Computed ionisation energy and minimum direct gap across films that contain potassium

Calculated with PBE+D4 in VASP 6.6.1, the ionisation energy and minimum direct gap of 6 films that contain potassium are collected in the table below. Relaxation of the crystal structures had been carried out with PBEsol beforehand.

```
crystal                crystal structure                    film  ionisation energy (eV)  minimum direct gap (eV)
KCaCO3F(11-20)                         –   8 Å, O at the surface                    5.74                      3.9
KTlCl2(10-10)                      P-3m1                  15.0 Å                    6.07                      3.7
KNaI2(11-20)                        R-3m                   4.7 Å                    5.63                      3.6
K3Ca3C3S2O7F3(11-20)                   –   8 Å, S at the surface                    5.53                      3.4
K3Ca3Se2C3O7F3(11-20)                  –  8 Å, Se at the surface                    5.05                      2.8
K2ZnCdBi2(11-20)                   P-6m2                   9.6 Å                    3.81                      0.6
```

By and large, ionisation energy increases along with minimum direct gap across these crystals. Compare KCaCO3F(11-20) with KTlCl2(10-10). The minimum direct gap of KCaCO3F(11-20) is larger (3.9 eV against 3.7 eV), yet its ionisation energy (5.74 eV) is lower than that of KTlCl2(10-10) (6.07 eV). Minimum direct gap ranges from 0.6 eV for K2ZnCdBi2(11-20) up to 3.9 eV for KCaCO3F(11-20).